### Maximum gap near the Fermi level and substitution energy of tellurium-doped crystals

This table holds calculated maximum gap near the Fermi level and substitution energy for 10 tellurium-doped crystals. The method is r2SCAN, the program VASP.

```json
[
  {"crystal": "SrLiSb", "crystal structure": "Pnma", "defect": "Te-doped, cell of 24 atoms", "max. gap near the Fermi level (eV)": 1.1, "substitution energy (eV)": 0.0},
  {"crystal": "Ag3SBr", "crystal structure": "R3", "defect": "Te-doped, cell of 35 atoms", "max. gap near the Fermi level (eV)": 0.9, "substitution energy (eV)": 0.1},
  {"crystal": "MgCd5S6", "crystal structure": "P3m1", "defect": "Te-doped, cell of 36 atoms", "max. gap near the Fermi level (eV)": 1.5, "substitution energy (eV)": 0.8},
  {"crystal": "Al2In3As5", "crystal structure": "Cm", "defect": "Te-doped, cell of 30 atoms", "max. gap near the Fermi level (eV)": 0.8, "substitution energy (eV)": 1.1},
  {"crystal": "MgGeP2", "crystal structure": "I-42d", "defect": "Te-doped, cell of 32 atoms", "max. gap near the Fermi level (eV)": 1.3, "substitution energy (eV)": 1.1},
  {"crystal": "MgSiAs2", "crystal structure": "I-42d", "defect": "Te-doped, cell of 32 atoms", "max. gap near the Fermi level (eV)": 1.3, "substitution energy (eV)": 1.3},
  {"crystal": "Ga3InP4", "crystal structure": "Amm2", "defect": "Te-doped, cell of 32 atoms", "max. gap near the Fermi level (eV)": 1.4, "substitution energy (eV)": 1.3},
  {"crystal": "RbKIBr", "crystal structure": "P4/mmm", "defect": "Te-doped, cell of 32 atoms", "max. gap near the Fermi level (eV)": 3.1, "substitution energy (eV)": 2.6},
  {"crystal": "CaCl2", "crystal structure": "Pnnm", "defect": "Te-doped, cell of 24 atoms", "max. gap near the Fermi level (eV)": 3.0, "substitution energy (eV)": 3.6},
  {"crystal": "PbTiO3", "crystal structure": "P4mm", "defect": "Te-doped, cell of 40 atoms", "max. gap near the Fermi level (eV)": 2.2, "substitution energy (eV)": 3.9}
]
```

Crystals with a larger maximum gap near the Fermi level mostly have a higher substitution energy as well. Te-doped MgCd5S6 and Te-doped MgSiAs2 run against this: Te-doped MgCd5S6 has the larger maximum gap near the Fermi level (1.5 eV against 1.3 eV), yet its substitution energy is lower (0.8 eV against 1.3 eV). The substitution energy ranges from 0.0 eV for Te-doped SrLiSb to 3.9 eV for Te-doped PbTiO3.

Only neutral defects are considered, and atoms added or removed are exchanged with the pure elements.